A table of films with (110) faces with their electron affinity and minimum direct gap

Let us work through a set of 8 films with (110) faces. Their electron affinity and minimum direct gap were calculated with CP2K 2026.2 at the optB88-vdW level and are listed below. Keep in mind that the geometries come from an earlier relaxation with PBE.

```
crystal        crystal structure             film  electron affinity (eV)  minimum direct gap (eV)
BaSrO2(110)               P4/mmm            5.4 Å                   1.590                      1.6
ScN(110)               rock salt            9.6 Å                   3.196                      0.8
K3GaP2(110)                 C2/c           14.6 Å                   2.558                      1.1
In2Ge2O7(110)               C2/m           16.0 Å                   6.302                      1.6
GaAs(110)            zinc blende           22.4 Å                   4.588                      0.4
Li3Sb(110)                 Fm-3m            9.3 Å                   3.038                      0.9
GeSn(110)            zinc blende  4.4 Å, H-capped                   3.704                      1.7
SiC(110)             zinc blende  6.2 Å, H-capped                   2.716                      2.7
```

Of all the crystals listed, SiC(110) has the largest minimum direct gap, 2.7 eV, while GaAs(110) has the smallest, 0.4 eV. In this set of crystals, knowing the electron affinity tells us little about the minimum direct gap.